### A survey of band gap, density and mean nearest-neighbour distance in crystals that contain scandium

The table below lists the calculated band gap, density and mean nearest-neighbour distance of 12 crystals that contain scandium, obtained with PBEsol in VASP 6.6.1. The mean atomic mass in the table requires no calculation, since it follows from the formula.

| crystal | band gap (eV) | mean atomic mass (u) | density (g/cm³) | mean nearest-neighbour distance (Å) |
|---|---|---|---|---|
| ScTaNb2Mn2 (Imm2) | 0.000 | 86.9 | 9.098 | 2.63 |
| ScVPb2O6 (P4/mmm) | 0.000 | 60.6 | 8.088 | 2.08 |
| ScMn6Si3Sn3 (P-6m2) | 0.000 | 62.7 | 7.061 | 2.56 |
| Sc2Ni2SnSe (R3m) | 0.000 | 67.5 | 6.413 | 2.53 |
| Sc2SnPbO6 (P4/mmm) | 0.000 | 51.2 | 6.075 | 2.15 |
| YSc2InN4 (P2/m) | 0.693 | 43.7 | 5.890 | 2.27 |
| ScAlGa2N4 (R3m) | 1.237 | 33.4 | 5.785 | 2.11 |
| Sr2ScVO6 (I4/m) | 1.408 | 36.7 | 5.051 | 2.04 |
| LaSc2TiO6 (R32) | 0.000 | 37.3 | 5.019 | 2.02 |
| Sc3AlN4 (Pmmm) | 0.173 | 27.2 | 4.285 | 2.16 |
| Sc2CdS4 (spinel) | 0.791 | 47.2 | 3.605 | 2.52 |
| ScAlN2 (Pca2_1) | 1.268 | 25.0 | 3.547 | 1.94 |

Among these crystals, ScTaNb2Mn2 has the highest density at 9.098 g/cm³, while ScAlN2 has the lowest at 3.547 g/cm³. There is a general trend for the density to be higher where the mean atomic mass is higher. Sc2CdS4 does not fit this tendency: its mean atomic mass is higher than that of ScAlGa2N4 (47.2 u against 33.4 u), yet its density is lower (3.605 g/cm³ against 5.785 g/cm³). Comparing Sc2CdS4 with ScAlGa2N4, the first has the heavier atoms and yet the lower density. This is entirely down to the larger volume per atom, 21.750 Å³ against 9.595 Å³, since density is mean atomic mass over volume per atom. Splitting the table helps here: the 3 crystals that contain aluminium average 4.539 g/cm³ in density, the remaining ones 6.256 g/cm³.